# Density of states near the Fermi level and formation energy calculated for crystals of space group C2/m

The following table contains density of states near the Fermi level and formation energy for 9 crystals of space group C2/m. The values were calculated with VASP at the PBE level. The mean atomic mass is not a result of the calculations but follows directly from the formula.

```
crystal,DOS within 0.2 eV of the Fermi level (states/eV per atom),formation energy (eV/atom),mean atomic mass (u)
FeMoB8,0.10,-0.137,23.8
Zn2Al5,0.38,0.017,38.0
FeSi,0.64,-0.347,42.0
Zr4TiC5,0.16,-0.876,47.3
Fe3CoNi2,0.88,-0.028,57.3
In4PClO4,0.28,-1.022,59.0
Al3Ag2,0.30,-0.007,59.3
TaNb4N5,0.39,-0.986,62.3
WMoSi2Ge2,0.17,-0.190,80.2
```

The highest density of states near the Fermi level in the table is found for Fe3CoNi2 (0.88 states/eV per atom), the lowest for FeMoB8 (0.10 states/eV per atom). No systematic connection is found between the density of states near the Fermi level and the formation energy of the crystals listed. When the 3 crystals that contain iron are taken separately, their mean density of states near the Fermi level is 0.54 states/eV per atom, against 0.28 states/eV per atom for all others.